For 16 crystals of two elements I computed the density and volume per atom using PBE as implemented in VASP 6.6.1. The values are collected below. Mean atomic masses follow from the formulas and are given here only for comparison.

```json
[
  {"crystal": "TlRh2", "structure": "CdI2 type", "mean atomic mass (u)": 137, "density (g/cm³)": 13.2, "volume per atom (Å³)": 17.24},
  {"crystal": "PdGe", "structure": "Fd-3m", "mean atomic mass (u)": 90, "density (g/cm³)": 9.1, "volume per atom (Å³)": 16.35},
  {"crystal": "Hf2H5", "structure": "P-6m2", "mean atomic mass (u)": 52, "density (g/cm³)": 8.6, "volume per atom (Å³)": 9.98},
  {"crystal": "Sn2Sb", "structure": "P6/mmm", "mean atomic mass (u)": 120, "density (g/cm³)": 7.2, "volume per atom (Å³)": 27.70},
  {"crystal": "CuI2", "structure": "fluorite", "mean atomic mass (u)": 106, "density (g/cm³)": 5.7, "volume per atom (Å³)": 30.64},
  {"crystal": "Sr3Pt", "structure": "Cu3Au type", "mean atomic mass (u)": 114, "density (g/cm³)": 5.6, "volume per atom (Å³)": 34.06},
  {"crystal": "V2Be", "structure": "P6_3/mmc", "mean atomic mass (u)": 37, "density (g/cm³)": 5.0, "volume per atom (Å³)": 12.28},
  {"crystal": "Rb2Ir", "structure": "antifluorite", "mean atomic mass (u)": 121, "density (g/cm³)": 4.6, "volume per atom (Å³)": 43.49},
  {"crystal": "SiGe5", "structure": "P4/mmm", "mean atomic mass (u)": 65, "density (g/cm³)": 4.3, "volume per atom (Å³)": 25.46},
  {"crystal": "Y2Ga", "structure": "Pn-3m", "mean atomic mass (u)": 83, "density (g/cm³)": 3.5, "volume per atom (Å³)": 38.85},
  {"crystal": "YC12", "structure": "P-31m", "mean atomic mass (u)": 18, "density (g/cm³)": 3.3, "volume per atom (Å³)": 8.95},
  {"crystal": "Si3P", "structure": "P4/mmm", "mean atomic mass (u)": 29, "density (g/cm³)": 3.3, "volume per atom (Å³)": 14.66},
  {"crystal": "AlO2", "structure": "P4_2/nnm", "mean atomic mass (u)": 20, "density (g/cm³)": 3.0, "volume per atom (Å³)": 11.06},
  {"crystal": "ScAl5", "structure": "P-6m2", "mean atomic mass (u)": 30, "density (g/cm³)": 2.8, "volume per atom (Å³)": 18.04},
  {"crystal": "MgB", "structure": "P2_13", "mean atomic mass (u)": 18, "density (g/cm³)": 2.2, "volume per atom (Å³)": 13.12},
  {"crystal": "Ca3Ti", "structure": "Cu3Au type", "mean atomic mass (u)": 42, "density (g/cm³)": 2.1, "volume per atom (Å³)": 33.34}
]
```

In this set the volume per atom is smallest for YC12 (8.95 Å³) and largest for Rb2Ir (43.49 Å³). I see the mean atomic mass and the volume per atom rising together in most cases: a crystal with a higher mean atomic mass usually has a larger volume per atom.

An exception I find is TlRh2, whose mean atomic mass (137 u) is higher than that of Y2Ga (83 u) while its volume per atom (17.24 Å³) is smaller than that of Y2Ga (38.85 Å³). Sn2Sb and Rb2Ir are almost equal in mean atomic mass, at 120 u and 121 u. Their volumes per atom, 27.70 Å³ and 43.49 Å³, are not.